## Formation energy and maximum zone-centre phonon frequency without LO shift of crystals that contain magnesium

Here are 10 crystals that contain magnesium. The formation energy and maximum zone-centre phonon frequency without LO shift in each row come from MACE-MPA-0 calculations run in MACE 0.3.16.

```
crystal              formation energy (eV/atom)  max. phonon at Γ, no LO shift (cm⁻¹)
MgGaInO4 (Imma)                         -2.1268                                611.28
LiMg2In2Ir3 (P-4m2)                     -0.3062                                353.11
Mg7MnAs4 (P-42m)                        -0.2241                                346.29
MgZn2Cd2Se5 (C2/m)                      -0.5915                                217.43
Mg3Hg5SeS7 (P3m1)                       -0.6146                                339.29
SrMgTi2O6 (I4mm)                        -3.0905                                798.85
BaMgIrO4 (I4mm)                         -1.6643                                643.99
MgAgP (Pnma)                            -0.2812                                279.32
MgSc2ZrO6 (P2_1/c)                      -3.3778                                671.57
MgSc (CsCl type)                        -0.0360                                253.35
```

Crystals with a higher maximum zone-centre phonon frequency without LO shift mostly have a lower formation energy. MgZn2Cd2Se5 and Mg7MnAs4 are one counterexample. The maximum zone-centre phonon frequency without LO shift of Mg7MnAs4 (346.29 cm⁻¹) is higher than that of MgZn2Cd2Se5 (217.43 cm⁻¹), but the formation energy of Mg7MnAs4 (-0.2241 eV/atom) is higher than that of MgZn2Cd2Se5 (-0.5915 eV/atom). The 4 crystals that contain oxygen have a mean formation energy of -2.5648 eV/atom. The others average -0.3423 eV/atom. The formation energy ranges from -3.3778 eV/atom for MgSc2ZrO6 up to -0.0360 eV/atom for MgSc.